For 15 crystals that contain sulfur we calculated the band gaps with r2SCAN in VASP 6.6.1, and the results are in the table below. The structures used here come from an earlier relaxation with PBEsol. The mean atomic mass is simply derived from the formula, so it does not depend on the calculations.

| crystal | band gap (eV) | mean atomic mass (u) |
|---|---|---|
| Zn3CdS4 (P-43m) | 2.4 | 54.6 |
| OsS2 (Pnnm) | 0.3 | 84.8 |
| SnPbSO2 (I4mm) | 0.0 | 78.0 |
| Cs2SI3Br3 (R3m) | 1.0 | 102.0 |
| NaLiS2 (C2/m) | 1.7 | 23.5 |
| CoNi2Sn2S2 (C2/m) | 0.0 | 68.3 |
| AlAgSeS (P-4) | 2.1 | 61.5 |
| La2TiCoS6 (Fm-3m) | 0.0 | 57.7 |
| CuBiS2 (P3m1) | 0.0 | 84.2 |
| Mg4Se3S (Cm) | 3.5 | 45.8 |
| Pt2TeSeS2 (P2_1) | 1.2 | 110.1 |
| Sn4Se3S (P4/mmm) | 0.0 | 93.0 |
| MnS2 (Pa-3) | 0.0 | 39.7 |
| MoSnS4 (Pmma) | 0.0 | 57.1 |
| Sb2SeSI2 (Pmn2_1) | 1.4 | 101.4 |

The 4 crystals that contain tin have a mean band gap of 0.0 eV, the others one of 1.2 eV. The band gap and the mean atomic mass show no obvious trend against each other in this set.